## Calculated mean nearest-neighbour distance and formation energy of crystals that contain magnesium

We computed the mean nearest-neighbour distance and formation energy of 14 crystals that contain magnesium with SevenNet-l3i5 in SevenNet. The values are listed below. The mean atomic mass in the table is not a result of the calculations. It follows directly from the chemical formula.

| crystal | mean nearest-neighbour distance (Å) | formation energy (eV/atom) | mean atomic mass (u) |
|---|---|---|---|
| MgMnCo2Ag2 (P2_1/m) | 2.51 | 0.08 | 69 |
| SrMg4Ti (P-6m2) | 2.98 | 0.15 | 39 |
| MgO (P6_3/mmc) | 2.03 | −2.66 | 20 |
| Mg4SnTe2S3 (I4mm) | 2.61 | −0.92 | 57 |
| MgZn4O5 (R-3m) | 2.15 | −1.58 | 37 |
| MgZn3GeO6 (R3m) | 1.98 | −1.55 | 35 |
| BaMgHfTiO6 (Pmmm) | 2.16 | −2.87 | 48 |
| MgGaN (P4/nmm) | 2.04 | −0.43 | 36 |
| Mg3ZnO4 (I4/mmm) | 2.13 | −2.36 | 25 |
| Mg2Ti3SnO10 (Cm) | 1.93 | −2.70 | 29 |
| MgHg2Te3 (I-4m2) | 2.86 | −0.40 | 135 |
| MgZnO2 (Pmn2_1) | 1.99 | −2.02 | 30 |
| Mg2C2S3O3 (C2) | 1.56 | −1.06 | 22 |
| MgHf2O5 (Cmcm) | 2.03 | −3.33 | 58 |

At the two ends of the range in mean nearest-neighbour distance are SrMg4Ti, with 2.98 Å, and Mg2C2S3O3, with 1.56 Å. In most cases, a higher mean atomic mass goes together with a larger mean nearest-neighbour distance. MgHf2O5 is an exception to this trend: its mean atomic mass is higher than that of MgZn4O5 (58 u against 37 u), yet its mean nearest-neighbour distance is smaller (2.03 Å against 2.15 Å). Mg4SnTe2S3 and MgHf2O5 have nearly the same mean atomic mass (57 u and 58 u), but their mean nearest-neighbour distance differs clearly: 2.61 Å for Mg4SnTe2S3 and 2.03 Å for MgHf2O5.